Calculations with LDA in SIESTA 5.4.2 gave the densities of 14 crystals of two elements. The table shows the results. The mean atomic mass is set by the formula of each crystal. The calculations do not affect it.

| crystal | mean atomic mass (u) | density (g/cm³) |
|---|---|---|
| AgO (P4_2/mmc) | 61.9 | 7.391 |
| Ag4Rh (I4/m) | 106.9 | 11.437 |
| Ni3Pt2 (C2/m) | 113.2 | 15.556 |
| GePb9 (R3m) | 193.7 | 8.338 |
| MgSe (P6_3mc) | 51.6 | 3.300 |
| NaAs (P2_12_12_1) | 49.0 | 3.549 |
| In2Pt (antifluorite) | 141.6 | 11.086 |
| ZrSe2 (Pca2_1) | 83.1 | 6.182 |
| Ti3Ir (Pm-3n) | 84.0 | 9.426 |
| ZrSe2 (P2_1/c) | 83.1 | 6.162 |
| MgO (P6_3/mmc) | 20.2 | 3.076 |
| GaTe (C2/m) | 98.7 | 5.667 |
| NiCu (CsCl type) | 61.1 | 9.719 |
| CdS (WC type) | 72.2 | 6.052 |

The density ranges from 3.076 g/cm³ for MgO to 15.556 g/cm³ for Ni3Pt2. The density tends to follow the mean atomic mass. When the mean atomic mass is higher, the density is mostly higher.

GaTe and NiCu break the pattern. The mean atomic mass is 98.7 u for GaTe and 61.1 u for NiCu. The density is 5.667 g/cm³ for GaTe and 9.719 g/cm³ for NiCu, so that of GaTe is lower. More room per atom explains why GaTe is less dense than NiCu. The volume per atom is 28.91 Å³ for GaTe and 10.44 Å³ for NiCu. This outweighs the heavier atoms of GaTe. Crystals that contain selenium number 3. On average their density is 5.215 g/cm³, against 8.300 g/cm³ for the others. With LDA, volumes tend to be slightly too small. The densities are then slightly too high.